## Calculated density, minimum optical phonon frequency and maximum zone-centre phonon frequency without LO shift of crystals of three elements

For 16 crystals of three elements, the density, minimum optical phonon frequency and maximum zone-centre phonon frequency without LO shift given below were calculated with SevenNet-0 using SevenNet 0.13.0.

| crystal | structure | density (g/cm³) | min. optical phonon at Γ (cm⁻¹) | max. phonon at Γ, no LO shift (cm⁻¹) |
|---|---|---|---|---|
| NiAg2Sn | Pm | 9.3 | 42 | 200.35 |
| CoWSi4 | P4/mmm | 6.9 | 135 | 396.16 |
| NaPd4Sb2 | R-3m | 8.1 | 45 | 171.11 |
| TaNb5N6 | Imm2 | 9.1 | 112 | 587.88 |
| NaCoO2 | R-3m | 4.9 | 134 | 449.54 |
| VAlS4 | Cmmm | 3.0 | −126 | 405.63 |
| ScInN2 | C2/m | 6.4 | 120 | 554.09 |
| Si5GeSn2 | Cmm2 | 3.9 | 81 | 416.30 |
| Nb2CO | P-6m2 | 7.8 | 95 | 516.43 |
| HfSnS4 | R-3m | 5.6 | 55 | 282.57 |
| Nb2V3Mo | R-3m | 7.7 | 53 | 198.34 |
| Pt4Si3Ge | Pm | 12.2 | −28 | 361.09 |
| NaBiO3 | C2/m | 5.9 | 88 | 529.02 |
| Ta6CN2 | P-31m | 15.1 | 89 | 542.83 |
| KGaF4 | I4/mcm | 3.3 | −97 | 575.50 |
| GaIn2N3 | Imm2 | 6.5 | 101 | 557.62 |

Across the table, the maximum zone-centre phonon frequency without LO shift and the density vary without a recognizable connection. Among the crystals listed, Ta6CN2 has the highest density, at 15.1 g/cm³, and VAlS4 the lowest density, at 3.0 g/cm³.

In the table, negative phonon frequencies denote imaginary frequencies, which indicate that the structure is not stable in this form.